### Calculated band gaps, crystals that contain aluminium

This table holds band gaps of 15 crystals that contain aluminium. None of it is measured. I calculated everything with LDA in Elk. Structural relaxation was done separately, with PBE+D3(BJ). Unlike the other columns, the mean atomic mass needs no calculation. The formula gives it.

```
crystal	structure	band gap (eV)	mean atomic mass (u)
AlBSb2	P-6m2	0.00	70.3
Al2AsP	P-6m2	0.00	40.0
Al2PN	R3m	0.00	24.7
Ti5AlI2	I4/mmm	0.00	65.0
AlBAs2	P-6m2	0.00	46.9
AlBP2	P-3m1	0.00	24.9
AlAuSeS	P3m1	0.00	83.7
AlBPN	P-6m2	0.56	20.7
AlBAsN	P-6m2	0.57	31.7
Al4Te2SeS	P3m1	0.80	59.3
Al2S3	P-3m1	0.87	30.0
AlGaSeS	P3m1	1.12	51.9
Al2SeS	R3m	1.17	41.2
Al2SeS	P2_1/m	1.36	41.2
AlCl3	C2/m	4.87	33.3
```

The mean atomic mass and the band gap show no clear connection here.